### Outward shift of the neighbours, defect formation energy and maximum shift of a host atom of point defects in crystals that contain cadmium

For 11 point defects in crystals that contain cadmium, the outward shift of the neighbours, defect formation energy and maximum shift of a host atom were calculated with MACE-MPA-0 in MACE 0.3.16 and collected in the table below.

| crystal | crystal structure | defect | mean outward shift of neighbours (Å) | defect formation energy (eV) | max. shift of a host atom (Å) |
|---|---|---|---|---|---|
| Cd6TeSe5 | Cm | Se vacancy (site 3 of 5), cell of 23 atoms | -0.3 | 2.578 | 1.123 |
| CdTe | wurtzite | Te vacancy, cell of 35 atoms | -0.4 | 1.626 | 0.834 |
| Cd3SiO5 | P4/nmm | O vacancy (2-fold site), cell of 35 atoms | 0.0 | 4.721 | 0.589 |
| Li2CdGeO4 | C222_1 | Cd vacancy, cell of 31 atoms | 0.1 | 4.574 | 0.268 |
| Cd4SeS3 | P3m1 | Cd vacancy (site 3 of 4), cell of 31 atoms | -0.1 | 2.688 | 0.203 |
| CdPb5TeS5 | Cm | Pb vacancy (site 3 of 5), cell of 23 atoms | 0.1 | 2.004 | 0.193 |
| Zn2Cd3O5 | R-3m | Cd vacancy (site 1 of 2), cell of 29 atoms | 0.2 | 2.412 | 0.190 |
| MgZn2CdS4 | P3m1 | Zn-on-Cd antisite, cell of 32 atoms | -0.2 | -0.409 | 0.164 |
| Cd2Hg2Te3Se | R3m | Te-on-Hg antisite (next to 3 Se and 1 Te), cell of 32 atoms | 0.0 | 1.099 | 0.163 |
| MgIn4CdO8 | F-43m | Mg-on-In antisite, cell of 28 atoms | 0.0 | -1.313 | 0.075 |
| CdCuSb | half-Heusler | Cd vacancy, cell of 23 atoms | 0.0 | 0.409 | 0.051 |

The Se vacancy in Cd6TeSe5 came out with the largest maximum shift of a host atom (1.123 Å), while the Cd vacancy in CdCuSb had the smallest (0.051 Å). A larger maximum shift of a host atom tended to go with a higher defect formation energy in this table.

An example that did not follow was the Te vacancy in CdTe against the Cd vacancy in Cd4SeS3. The maximum shift of a host atom was 0.834 Å for the Te vacancy in CdTe and 0.203 Å for the Cd vacancy in Cd4SeS3, yet the defect formation energy of the Te vacancy in CdTe (1.626 eV) was lower than that of the Cd vacancy in Cd4SeS3 (2.688 eV). Averaged over the 4 crystals that contain tellurium, the maximum shift of a host atom was 0.578 Å. For the remaining crystals the mean was 0.220 Å.